Point defects in crystals that contain lithium: maximum gap near the Fermi level and maximum atomic spin moment

For 15 point defects in crystals that contain lithium, we calculated the maximum gap near the Fermi level and maximum atomic spin moment with HSE06 in VASP, and the results are listed in the table. The structures used here had already been relaxed with another method, PBEsol.

| crystal | crystal structure | defect | max. gap near the Fermi level (eV) | max. spin moment of an atom (μB) |
|---|---|---|---|---|
| Li3Sb | Fm-3m | Sb vacancy, cell of 63 atoms | 1.162 | 0.02 |
| BaLiH3 | cubic perovskite | H vacancy, cell of 39 atoms | 1.791 | 0.03 |
| Li3P | P6_3/mmc | Zn-doped, +2% biaxial strain in the (0001) plane, cell of 72 atoms | 0.822 | 0.05 |
| Li16TaNbP8O | R3 | Li vacancy (site 3 of 8), cell of 26 atoms | 2.005 | 0.12 |
| RbLiSe | P4/nmm | Li vacancy, cell of 23 atoms | 3.140 | 0.14 |
| LiTaO3 | R3c | Zr-doped, cell of 40 atoms | 4.924 | 0.16 |
| LiInTe2 | P3m1 | Li vacancy, cell of 35 atoms | 0.249 | 0.16 |
| Li4BrCl3 | C2/m | Li vacancy (next to 1 Br and 5 Cl), +3% biaxial strain in the (001) plane, cell of 31 atoms | 6.581 | 0.21 |
| LiCSN | P6_3mc | Pb-doped, cell of 32 atoms | 2.964 | 0.27 |
| NaLiCrO4 | Cmcm | V-doped, cell of 28 atoms | 2.741 | 0.29 |
| Li2PdH4 | I4/mmm | Pd-on-Li antisite, cell of 28 atoms | 0.994 | 0.41 |
| Li5AgCl6 | P-3m1 | Se-doped, cell of 48 atoms | 3.661 | 0.50 |
| LiCrPBr | P3m1 | Te-doped, cell of 36 atoms | 0.696 | 3.27 |
| Li3N | P6/mmm | Mn-doped, +1% biaxial strain in the (0001) plane, cell of 32 atoms | 0.982 | 3.79 |
| LiHS | Pmc2_1 | 25% Mn | 1.800 | 4.02 |

Sorting the table by maximum gap near the Fermi level does not put the maximum atomic spin moment in any recognisable order. A similar maximum gap near the Fermi level does not mean a similar maximum atomic spin moment. For the H vacancy in BaLiH3 the values are 1.791 eV and 0.03 μB, for LiHS with 25% Mn they are 1.800 eV and 4.02 μB. The maximum gap near the Fermi level runs from 0.249 eV for the Li vacancy in LiInTe2 up to 6.581 eV for the Li vacancy in Li4BrCl3.